For 12 crystals that contain nitrogen the band gaps were computed with PBE+D3(BJ), using GPAW 26.7.0, and the results are listed below. For the structures themselves, a relaxation with PBE was done first, and these calculations start from it. The mean atomic mass in the table is not a calculated result. It follows directly from the formula.

| crystal | structure | mean atomic mass (u) | band gap (eV) |
|---|---|---|---|
| AlB7N8 | Cm | 13 | 3.6 |
| GaAlN2 | P-4m2 | 31 | 2.7 |
| Sr3SbN | Pm-3m | 80 | 0.3 |
| Al2GaInAs2N2 | Cmm2 | 52 | 0.0 |
| GaAlN2 | Pm | 31 | 2.6 |
| AlInAsN | Pmm2 | 58 | 0.0 |
| AlGa5In2N8 | P3m1 | 45 | 0.5 |
| Na4PNF2 | P3m1 | 22 | 0.0 |
| Al3InAs3N | Pmm2 | 54 | 0.0 |
| Al3GaIn2N6 | Cm | 39 | 1.5 |
| Si2CN4 | Aea2 | 18 | 4.4 |
| In4P3N | P-43m | 71 | 0.0 |

On the whole, the band gap goes down as the mean atomic mass goes up: where the mean atomic mass is higher, the band gap is usually smaller. AlGa5In2N8 and Na4PNF2 are a case where the trend breaks. Although AlGa5In2N8 has the higher mean atomic mass, at 45 u versus 22 u, its band gap is larger, at 0.5 eV versus 0.0 eV. Splitting the table helps here: the 6 crystals that contain indium average 0.3 eV in band gap, the others 2.3 eV. With PBE+D3(BJ), calculated band gaps tend to come out smaller than the measured ones.